For 7 crystals of space group P4/mmm, the density of states near the Fermi level and Fermi velocity were calculated with BLYP using VASP 6.6.1. The results are given below. All structures were relaxed with PBEsol before these calculations. The mean atomic mass is not a calculated result but follows from the formula.

```
crystal  mean atomic mass (u)  DOS within 0.2 eV of the Fermi level (states/eV per atom)  mean Fermi velocity (×10⁵ m/s)
Ti2AlCu                    47                                                       1.13                           2.978
Al2RhRu                    64                                                       0.38                           5.820
Ti2AlRh                    56                                                       1.09                           3.292
NbZn2Fe                    70                                                       0.56                           4.023
FeNi                       57                                                       0.64                           4.500
Ti2AlRu                    56                                                       0.92                           2.640
Ti2AlCo                    45                                                       1.27                           2.530
```

Across the table, the mean atomic mass generally falls as the density of states near the Fermi level rises. The tendency does not hold for NbZn2Fe and Al2RhRu. The density of states near the Fermi level of NbZn2Fe is higher, 0.56 states/eV per atom against 0.38 states/eV per atom, but its mean atomic mass, 70 u, is higher than that of Al2RhRu, 64 u. The mean density of states near the Fermi level is 1.10 states/eV per atom among the 4 crystals that contain titanium and 0.53 states/eV per atom among the others.